This table gives minimum direct gap and electron affinity for 8 films that contain antimony. They were computed in GPAW with local orbitals at the PBEsol level. Geometries were taken from a prior relaxation with PBE.

```
crystal          crystal structure                     film  minimum direct gap (eV)  electron affinity (eV)
SrZn2Sb2(11-20)              P-3m1                    4.6 Å                     1.56                   3.103
Ga5SbP4(100)                  Imm2                    4.0 Å                     1.77                   3.615
Ga5Bi2Sb3(110)                   –  11 Å, Bi at the surface                     0.55                   3.714
GaInSb2(11-20)                P3m1                    9.1 Å                     1.04                   3.724
GaSb(110)                        –  11 Å, Sb at the surface                     0.68                   3.997
Ga5Sb3As2(110)                   –  11 Å, As at the surface                     0.51                   4.209
Al2SbAs(11-20)                P3m1                    6.3 Å                     0.92                   4.418
Ga5Sb3P2(110)                    –   11 Å, P at the surface                     0.29                   4.569
```

A larger electron affinity is, as a rule, accompanied by a smaller minimum direct gap. The tendency does not hold for Al2SbAs(11-20) and Ga5Bi2Sb3(110). Although the electron affinity of Al2SbAs(11-20), 4.418 eV, is larger than that of Ga5Bi2Sb3(110), 3.714 eV, its minimum direct gap of 0.92 eV is larger than the 0.55 eV of Ga5Bi2Sb3(110). At 1.77 eV, the minimum direct gap of Ga5SbP4(100) is the largest in the table. The smallest is that of Ga5Sb3P2(110), at 0.29 eV.